VASP calculations at the r2SCAN level provide the gap between filled and empty levels and substitution energy listed here for 8 point defects in crystals that contain lithium.

```
crystal,crystal structure,defect,gap between filled and empty levels (eV),substitution energy (eV)
Li2TiF6,P4_2/mnm,"Bi-doped, cell of 36 atoms",0.3,8.2
LiHF2,R-3m,"S-doped, cell of 32 atoms",0.0,6.7
LiF,rock salt,"Cl-doped, cell of 54 atoms",9.1,3.8
LiTaO3,R3c,"Nb-doped, cell of 40 atoms",0.6,3.5
LiAuS,Fddd,"Zn-doped, cell of 24 atoms",0.0,3.1
LiLa2FeO6,R-3,"Sc-doped, cell of 40 atoms",1.2,1.6
LiZrAlPd,F-43m,"Be-doped, cell of 32 atoms",0.0,0.8
LiAsSe2,C2/m,"P-doped, cell of 32 atoms",0.5,0.2
```

Across the table, knowing the substitution energy of a crystal says little about its gap between filled and empty levels. The 3 crystals that contain fluorine have a mean gap between filled and empty levels of 3.1 eV, the others one of 0.5 eV.